The table lists density, formation energy and mean nearest-neighbour distance for 11 crystals that contain chlorine, calculated with SevenNet-l3i5 in SevenNet 0.13.0. The mean atomic mass follows directly from the formula of each crystal and is not a result of the calculations.

<table>
<tr><th>crystal</th><th>structure</th><th>density (g/cm³)</th><th>mean atomic mass (u)</th><th>formation energy (eV/atom)</th><th>mean nearest-neighbour distance (Å)</th></tr>
<tr><td>Al2Cl3F3</td><td>Fmmm</td><td>2.564</td><td>27.2</td><td>−2.3398</td><td>2.017</td></tr>
<tr><td>ZrAsN2Cl</td><td>I-4m2</td><td>4.577</td><td>45.9</td><td>−0.3874</td><td>2.152</td></tr>
<tr><td>LaLuCl2O2</td><td>Imma</td><td>6.243</td><td>69.5</td><td>−3.1203</td><td>2.520</td></tr>
<tr><td>KCuCl3</td><td>cubic perovskite</td><td>3.043</td><td>41.8</td><td>−1.1304</td><td>2.626</td></tr>
<tr><td>PbClF</td><td>P6_3/mmc</td><td>6.612</td><td>87.2</td><td>−1.7741</td><td>2.715</td></tr>
<tr><td>FeBrCl</td><td>P4/nmm</td><td>4.327</td><td>57.1</td><td>−0.1164</td><td>2.735</td></tr>
<tr><td>K2CuBiCl6</td><td>Fm-3m</td><td>3.268</td><td>56.3</td><td>−1.2916</td><td>2.765</td></tr>
<tr><td>Ba3SrCl4F4</td><td>I4mm</td><td>4.242</td><td>59.8</td><td>−3.2985</td><td>2.794</td></tr>
<tr><td>CaPbCl4</td><td>R-3m</td><td>3.899</td><td>64.8</td><td>−1.7847</td><td>2.933</td></tr>
<tr><td>Cs2HfI3Cl3</td><td>R3m</td><td>4.020</td><td>103.5</td><td>−1.7315</td><td>2.942</td></tr>
<tr><td>SnBrCl</td><td>P4/nmm</td><td>4.248</td><td>78.0</td><td>−0.9002</td><td>3.083</td></tr>
</table>

The highest formation energy in the table belongs to FeBrCl (−0.1164 eV/atom), the lowest formation energy to Ba3SrCl4F4 (−3.2985 eV/atom). Sorting the entries by formation energy does not bring the mean atomic mass into any clear order. Among the 3 crystals that contain fluorine, the formation energy averages −2.4708 eV/atom. The other crystals average −1.3078 eV/atom.